Table of band gaps for crystals that contain yttrium

Below, the band gaps are listed for 9 crystals that contain yttrium. These values were obtained from calculations with WC in SIESTA 5.4.2. Structural relaxation had been carried out beforehand with PBE. The column with the mean atomic mass is given by the formula alone and is not a calculated result. It should be borne in mind that WC usually gives band gaps smaller than those measured.

| crystal | band gap (eV) | mean atomic mass (u) |
|---|---|---|
| YScAlN3 (P2_1) | 2.13 | 33.81 |
| Y2Sc3N5 (C2/m) | 0.00 | 38.27 |
| La2YAl3O9 (P-3m1) | 3.14 | 39.44 |
| LaYSc2O6 (Pm) | 3.19 | 41.37 |
| YAlInN3 (P2_1) | 1.95 | 45.45 |
| YZrCo6B4 (P6/mmm) | 0.00 | 48.08 |
| Na2YAuCl6 (Fm-3m) | 2.13 | 54.46 |
| YNb3C3 (P-6m2) | 0.00 | 57.67 |
| LuYO3 (P3m1) | 4.06 | 62.37 |

The mean band gap is 3.46 eV among the 3 crystals that contain oxygen and 1.03 eV among the others. Within this table, the band gap gives no clear indication of the mean atomic mass.